**Volume per atom and density of crystals of space group Pmm2: calculated values**

This table contains 15 crystals of space group Pmm2. Their volume per atom and density were computed in Quantum ESPRESSO with PBE. The values of mean atomic mass were obtained from the formula, not from the calculations.

```
crystal       volume per atom (Å³)  mean atomic mass (u)  density (g/cm³)
LiTi2AlO6                     13.4                    23             2.80
TiHClO                        13.0                    25             3.21
Zr3Ti5Si8                     16.1                    46             4.74
AlBSbP                        19.3                    48             4.10
Ba2ZrTiO6                     14.3                    51             5.91
Hf2SiSnO8                     26.4                    53             3.32
Ga4AsP3                       21.5                    56             4.32
FeCoNi2                       11.2                    58             8.63
SrSn2PbO6                     14.2                    63             7.36
Ga3InSbP3                     24.2                    67             4.62
Cd2Ge2Te2SeS                  26.7                    92             5.72
In2SbP                        31.2                    96             5.10
AgPtMo2                       15.8                   124            12.98
CdHgTeSe                      33.2                   130             6.50
CdHg3Te3S                     34.2                   141             6.85
```

Crystals with a higher mean atomic mass tend to have a larger volume per atom as well. This tendency is not followed by FeCoNi2 and Zr3Ti5Si8. Although FeCoNi2 has the higher mean atomic mass (58 u, compared with 46 u for Zr3Ti5Si8), its volume per atom of 11.2 Å³ is smaller than the 16.1 Å³ of Zr3Ti5Si8. Among the crystals, 3 contain cadmium. Their mean volume per atom is 31.4 Å³, against 18.4 Å³ for the remainder.